# Bulk modulus, formation energy and Young's modulus of crystals of space group Cm

I ran PBEsol calculations in VASP 6.6.1 for 12 crystals of space group Cm, and the table gives the resulting bulk modulus, formation energy and Young's modulus. Whether all of these crystals can be made was not something the calculations could show, and a few exist only on paper.

| crystal | bulk modulus (GPa) | formation energy (eV/atom) | Young's modulus (GPa) |
|---|---|---|---|
| CsGeI2Br | 14 | -1.0889 | 20 |
| TaNbO5 | 64 | -2.8302 | 63 |
| Be5HgTe6 | 57 | -0.2863 | 84 |
| AlGaIn2As4 | 63 | -0.2701 | 84 |
| Al2GaIn2As5 | 64 | -0.3047 | 87 |
| Li4SiGeO6 | 77 | -2.3318 | 113 |
| Al4GaAsP4 | 83 | -0.5099 | 116 |
| Al3Ga2AsP4 | 83 | -0.4724 | 118 |
| Ga4InP5 | 81 | -0.3534 | 120 |
| ZrHfGe2O8 | 183 | -2.6109 | 159 |
| TaNb3As2P2 | 193 | -0.8952 | 267 |
| YSc2InN4 | 187 | -1.4302 | 290 |

Crystals with a higher Young's modulus mostly had a higher bulk modulus as well. This did not hold for Be5HgTe6 compared with TaNbO5. With a higher Young's modulus of 84 GPa against 63 GPa, Be5HgTe6 still had a lower bulk modulus, 57 GPa against 64 GPa. Of all the crystals in the table, YSc2InN4 came out with the highest Young's modulus, 290 GPa, while CsGeI2Br came out with the lowest Young's modulus, 20 GPa.